This table covers 11 point defects in crystals that contain fluorine. The maximum atomic spin moment and maximum gap near the Fermi level shown for each were computed with mBJ, and the runs were done in VASP. The structures used here come from an earlier relaxation with r2SCAN.

| crystal | crystal structure | defect | max. spin moment of an atom (μB) | max. gap near the Fermi level (eV) |
|---|---|---|---|---|
| KMgF3 | cubic perovskite | Mg vacancy, cell of 39 atoms | 0.29 | 10.49 |
| SrF2 | fluorite | Sr vacancy, cell of 23 atoms | 0.25 | 10.02 |
| GaF3 | R-3c | Cd-doped, cell of 32 atoms | 0.16 | 7.66 |
| LiF | rock salt | Li interstitial, cell of 33 atoms | 0.08 | 7.13 |
| LiHF2 | R-3m | S-doped, cell of 32 atoms | 0.77 | 7.12 |
| KNaMg2F6 | P4/mmm | 16.7% O | 0.90 | 6.78 |
| Mg3CdF8 | P2/m | F vacancy (site 4 of 4), cell of 23 atoms | 0.19 | 4.94 |
| BaClF | P4/nmm | F vacancy, cell of 23 atoms | 0.00 | 4.17 |
| PbF2 | Pnma | F interstitial, cell of 25 atoms | 0.35 | 4.00 |
| Cs2PtF6 | P-3m1 | 16.7% Sr | 0.21 | 3.02 |
| Cs2InAgF6 | Fm-3m | 8.33% O | 0.41 | 2.84 |

The maximum gap near the Fermi level spans from 2.84 eV for Cs2InAgF6 with 8.33% O to 10.49 eV for the Mg vacancy in KMgF3. We see no clear trend linking the maximum atomic spin moment to the maximum gap near the Fermi level in this set.